We ran HSEsol calculations in VASP 6.6.1 for 6 antimony-doped crystals. The table gives the resulting maximum atomic spin moment and maximum gap near the Fermi level for each of them. Before these calculations, all structures were relaxed with r2SCAN.

| crystal | crystal structure | defect | max. spin moment of an atom (μB) | max. gap near the Fermi level (eV) |
|---|---|---|---|---|
| SnS2 | – | Sb-doped, sheet, cell of 36 atoms | 0.234 | 0.92 |
| MgCdTe2 | P3m1 | Sb-doped, cell of 36 atoms | 0.214 | 1.36 |
| MgSiN2 | I-42d | Sb-doped, cell of 40 atoms | 0.283 | 1.80 |
| MgRhF6 | R-3 | Sb-doped, cell of 32 atoms | 0.504 | 2.44 |
| Zr2HfTiO8 | I-4 | Sb-doped, cell of 48 atoms | 0.252 | 2.86 |
| SiO2 | P6_322 | Sb-doped, cell of 36 atoms | 0.385 | 3.07 |

Sb-doped SiO2 has the largest maximum gap near the Fermi level of all entries (3.07 eV), while Sb-doped SnS2 has the smallest (0.92 eV). On the whole, a larger maximum gap near the Fermi level tends to come with a larger maximum atomic spin moment. An exception: Sb-doped MgCdTe2 has a maximum gap near the Fermi level of 1.36 eV and Sb-doped SnS2 one of 0.92 eV, so the maximum gap near the Fermi level of Sb-doped MgCdTe2 is larger. Even so, the maximum atomic spin moment of Sb-doped MgCdTe2 (0.214 μB) is smaller than that of Sb-doped SnS2 (0.234 μB).